**Gap between filled and empty levels and defect formation energy across a set of point defects in crystals that contain selenium**

For 14 point defects in crystals that contain selenium, the table gives gap between filled and empty levels and defect formation energy as calculated with r2SCAN in GPAW 26.7.0.

```json
[
  {"crystal": "Ga2SeS", "crystal structure": "–", "defect": "Se vacancy, sheet, cell of 35 atoms", "gap between filled and empty levels (eV)": 1.26, "defect formation energy (eV)": 2.80},
  {"crystal": "MgZnSe2", "crystal structure": "R-3m", "defect": "Mg-on-Zn antisite, cell of 28 atoms", "gap between filled and empty levels (eV)": 1.07, "defect formation energy (eV)": -1.91},
  {"crystal": "Mg2SeS", "crystal structure": "Cm", "defect": "Se-on-S antisite (site 1 of 3), cell of 36 atoms", "gap between filled and empty levels (eV)": 3.63, "defect formation energy (eV)": 0.43},
  {"crystal": "InCuSe2", "crystal structure": "P-4m2", "defect": "He interstitial, cell of 33 atoms", "gap between filled and empty levels (eV)": 0.04, "defect formation energy (eV)": 0.64},
  {"crystal": "PbSe", "crystal structure": "rock salt", "defect": "Pb-on-Se antisite, cell of 32 atoms", "gap between filled and empty levels (eV)": 0.00, "defect formation energy (eV)": 1.46},
  {"crystal": "Zn5HgSe6", "crystal structure": "Pm", "defect": "Se vacancy (site 2 of 6), cell of 23 atoms", "gap between filled and empty levels (eV)": 1.23, "defect formation energy (eV)": 4.03},
  {"crystal": "Zn4Te2SeS", "crystal structure": "P3m1", "defect": "Te vacancy (site 2 of 2), cell of 31 atoms", "gap between filled and empty levels (eV)": 1.18, "defect formation energy (eV)": 3.19},
  {"crystal": "TiSn3SeS7", "crystal structure": "Cm", "defect": "Se-on-Sn antisite (next to 6 S), cell of 24 atoms", "gap between filled and empty levels (eV)": 0.74, "defect formation energy (eV)": 2.39},
  {"crystal": "Al2GaInSe6", "crystal structure": "R3", "defect": "H interstitial, cell of 31 atoms", "gap between filled and empty levels (eV)": 0.00, "defect formation energy (eV)": 1.40},
  {"crystal": "NaCuSe", "crystal structure": "P4/nmm", "defect": "Cu vacancy, cell of 23 atoms", "gap between filled and empty levels (eV)": 0.00, "defect formation energy (eV)": -0.09},
  {"crystal": "Sb4Te3Se3", "crystal structure": "–", "defect": "Te vacancy (site 1 of 3), sheet, cell of 19 atoms", "gap between filled and empty levels (eV)": 0.58, "defect formation energy (eV)": 1.38},
  {"crystal": "Pb6SeS5", "crystal structure": "P2/m", "defect": "Se-on-S antisite (site 3 of 3), cell of 24 atoms", "gap between filled and empty levels (eV)": 0.59, "defect formation energy (eV)": 0.03},
  {"crystal": "Cd3Hg3Se5S", "crystal structure": "P3m1", "defect": "S-on-Se antisite (site 1 of 5), cell of 36 atoms", "gap between filled and empty levels (eV)": 0.13, "defect formation energy (eV)": 0.00},
  {"crystal": "Cd4Se3S", "crystal structure": "P3m1", "defect": "Cd vacancy (site 3 of 4), cell of 31 atoms", "gap between filled and empty levels (eV)": 0.00, "defect formation energy (eV)": 3.80}
]
```

Here, knowing the gap between filled and empty levels of a crystal says little about its defect formation energy. Here every defect is neutral, and atoms are taken from or added to the pure elements.